# Point defects in crystals that contain oxygen: change in volume per atom, maximum gap near the Fermi level and distance to the site's neighbours

Listed below are 9 point defects in crystals that contain oxygen with their change in volume per atom, maximum gap near the Fermi level and distance to the site's neighbours. These are calculated values, obtained with PBEsol in the unnamed code.

| crystal | crystal structure | defect | change in volume (%) | max. gap near the Fermi level (eV) | mean distance to neighbours (Å) |
|---|---|---|---|---|---|
| K3TaO8 | I-42m | Cs-doped, cell of 24 atoms | 4.244 | 3.3 | 2.868 |
| Mg2GeO4 | spinel | In-doped, cell of 56 atoms | 2.144 | 3.1 | 2.037 |
| SnO2 | Pbcn | Cd-doped, cell of 24 atoms | 1.569 | 1.0 | 2.176 |
| CdSnO3 | R-3 | F-doped, cell of 40 atoms | 1.523 | 0.9 | 2.283 |
| LiNbO3 | R3c | 25% Te | 0.921 | 1.9 | 2.047 |
| ZnSiO3 | Imm2 | 5.56% N | 0.577 | 1.8 | 1.803 |
| Ba2TiSnO6 | Amm2 | N-doped, cell of 30 atoms | 0.405 | 1.1 | 1.970 |
| ZnO | R3m | 6.25% N | −0.140 | 0.5 | 1.925 |
| PbO2 | Pa-3 | 25% Ge | −8.967 | 1.3 | 1.936 |

The distance to the site's neighbours ranges from 1.803 Å for ZnSiO3 with 5.56% N to 2.868 Å for Cs-doped K3TaO8. The change in volume per atom and the distance to the site's neighbours tend to rise together: crystals with a larger change in volume per atom mostly show a larger distance to the site's neighbours. This does not hold for In-doped Mg2GeO4 and F-doped CdSnO3. The change in volume per atom of In-doped Mg2GeO4 is larger, at 2.144 % against 1.523 %, but its distance to the site's neighbours is smaller, at 2.037 Å against 2.283 Å.